For 7 crystals of three elements, the degree of spin polarisation near the Fermi level and net spin moment per atom were calculated with r2SCAN, using the unnamed plane-wave code, and are given in the following table. Structural relaxation preceded the calculations and was carried out with PBE. The mean atomic mass is determined by the formula alone and requires no calculation.

| crystal | degree of spin polarisation (%) | mean atomic mass (u) | net moment per atom (μB) |
|---|---|---|---|
| MnAl2Ag (P4/mmm) | 3.87 | 54.19 | 0.7 |
| Al2FeB6 (R-3m) | 6.22 | 19.41 | 0.3 |
| ScHf2V (Pmm2) | 14.43 | 113.22 | 0.4 |
| Mn2AlSb (P2_1) | 24.00 | 64.65 | 1.3 |
| ScMnO3 (R-3c) | 100.00 | 29.58 | 0.8 |
| LaErO3 (P3m1) | 100.00 | 70.83 | 0.6 |
| TiVO4 (Cmmm) | 100.00 | 27.13 | 0.2 |

Of the crystals listed, 3 contain oxygen. Their mean degree of spin polarisation near the Fermi level is 100.00 %, while that of the others is 12.13 %. For the crystals in the table, the degree of spin polarisation near the Fermi level does not follow the mean atomic mass in any evident way.